**Volume per atom, density, formation energy and lattice parameter c of selected crystals with the wurtzite structure that contain sulfur**

For 7 crystals with the wurtzite structure that contain sulfur I calculated volume per atom, density, formation energy and lattice parameter c with rev-vdW-DF2. The runs were done in VASP, and the results are in the table.

```
crystal  volume per atom (Å³)  density (g/cm³)  formation energy (eV/atom)  c (Å)
BeS                     14.40            2.368                     -1.2224   5.66
CuS                     17.38            4.566                     -0.2671   6.25
GeS                     25.24            3.444                     -0.1930   5.56
HgS                     26.43            7.307                     -0.1722   6.89
HS                      13.21            2.079                      0.2347   6.81
AsS                     24.43            3.636                      0.2993   5.12
BS                      11.81            3.013                      0.3674   4.58
```

There is a positive tendency between density and volume per atom. Where the density is higher, the volume per atom is mostly larger too. CuS goes against this: its density is higher than that of GeS (4.566 g/cm³ against 3.444 g/cm³), yet its volume per atom is smaller (17.38 Å³ against 25.24 Å³). Density in g/cm³ = 1.6605 × (mean atomic mass in u) / (volume per atom in Å³).